The table lists the mean nearest-neighbour distance and lattice parameter b of 12 crystals of space group Pna2_1 that contain nitrogen, calculated with MACE-MPA-0 in MACE.

\begin{tabular}{lrr}
\hline
crystal & mean nearest-neighbour distance (Å) & b (Å) \\
\hline
InAlN2 & 1.97 & 6.682 \\
MnSiN2 & 1.85 & 6.593 \\
MgGeN2 & 1.93 & 6.643 \\
BeSiN2 & 1.76 & 5.793 \\
GaInN2 & 2.02 & 6.805 \\
GaAlN2 & 1.92 & 6.330 \\
MgSiN2 & 1.84 & 6.487 \\
ScGaN2 & 2.00 & 6.756 \\
ScAlN2 & 1.95 & 6.715 \\
MgSnN2 & 2.09 & 6.917 \\
ZnSiN2 & 1.83 & 6.341 \\
ZnGeN2 & 1.92 & 6.516 \\
\hline
\end{tabular}

MgSnN2 has the largest lattice parameter b in the table, 6.917 Å, and BeSiN2 has the smallest, 5.793 Å. The lattice parameter b and the mean nearest-neighbour distance tend to rise together: a larger lattice parameter b usually goes with a larger mean nearest-neighbour distance.

The tendency does not hold for MgSiN2 and GaAlN2. Although the lattice parameter b of MgSiN2 is larger (6.487 Å against 6.330 Å), its mean nearest-neighbour distance is smaller (1.84 Å against 1.92 Å). For MgSiN2 6.487 Å, MgGeN2 6.643 Å, MgSnN2 6.917 Å, one element goes down its group from crystal to crystal, and each step raises the lattice parameter b.